Maximum zone-centre phonon frequency without LO shift, density and minimum optical phonon frequency computed for crystals that contain oxygen

Below you will find 9 crystals that contain oxygen, each with its maximum zone-centre phonon frequency without LO shift, density and minimum optical phonon frequency as calculated in UPET with PET-MAD-S 1.6.

| crystal | structure | max. phonon at Γ, no LO shift (cm⁻¹) | density (g/cm³) | min. optical phonon at Γ (cm⁻¹) |
|---|---|---|---|---|
| KNbO3 | R3m | 568 | 4.566 | 186.82 |
| HfWO4 | P2_1 | 711 | 10.861 | 114.24 |
| SrRu2O6 | P-31m | 649 | 5.233 | 113.84 |
| BaPbO3 | cubic perovskite | 567 | 8.217 | 75.18 |
| Co2NiPbO4 | P2/m | 671 | 8.576 | -34.28 |
| WAsO5 | Pnma | 944 | 5.305 | -61.85 |
| Cd2Bi2O7 | C2/m | 720 | 6.868 | -71.67 |
| WMoO6 | P2_1/m | 1009 | 5.540 | -190.18 |
| BaHfAl2O6 | P4/mmm | 882 | 7.440 | -230.38 |

I could not find any clear connection between the minimum optical phonon frequency and the density in these crystals. The density ranges from 4.566 g/cm³ for KNbO3 up to 10.861 g/cm³ for HfWO4. A similar minimum optical phonon frequency does not guarantee a similar density. HfWO4 and SrRu2O6 sit at 114.24 cm⁻¹ and 113.84 cm⁻¹, yet their density values are 10.861 g/cm³ and 5.233 g/cm³. When you read the phonon frequencies below, look out for negative values. They stand for imaginary frequencies, and they tell us that the structure is not stable as it is.